A table of mean nearest-neighbour distance and effective electron mass for crystals that contain fluorine

Here we look at 15 crystals that contain fluorine. Their mean nearest-neighbour distance and effective electron mass were calculated with PBE+D3(BJ), using CP2K 2026.2, and are given in the table.

| crystal | structure | mean nearest-neighbour distance (Å) | electron mass (mₑ) |
|---|---|---|---|
| K4AsF | R-3m | 2.875 | 0.184 |
| CsPbIF2 | Pmmm | 2.829 | 0.478 |
| CsK3F4 | Pm-3m | 2.804 | 0.526 |
| SrF2 | fluorite | 2.534 | 0.508 |
| Sr4H7F | P-43m | 2.517 | 0.558 |
| CsCaF3 | cubic perovskite | 2.470 | 0.455 |
| LuAgPF | R3m | 2.453 | 1.134 |
| CuSbBr2F2 | Pmn2_1 | 2.324 | 0.604 |
| CsMgF3 | cubic perovskite | 2.290 | 0.440 |
| Li2ClF | P4/mmm | 2.288 | 0.611 |
| KMgF3 | cubic perovskite | 2.176 | 0.520 |
| Na2LiF3 | Immm | 2.165 | 0.610 |
| KAuF4 | I4/mcm | 2.088 | 3.117 |
| AgAuF4 | I4/mcm | 2.070 | 1.527 |
| MgB2F8 | P-3m1 | 1.463 | 0.661 |

The largest effective electron mass we found belongs to KAuF4, at 3.117 mₑ. The smallest belongs to K4AsF, at 0.184 mₑ. When we compare the mean nearest-neighbour distance with the effective electron mass, we see that a larger mean nearest-neighbour distance usually comes with a smaller effective electron mass. This does not hold for CsK3F4 and CsMgF3, though: the mean nearest-neighbour distance of CsK3F4 is larger (2.804 Å compared with 2.290 Å), yet its effective electron mass is larger than that of CsMgF3 (0.526 mₑ compared with 0.440 mₑ).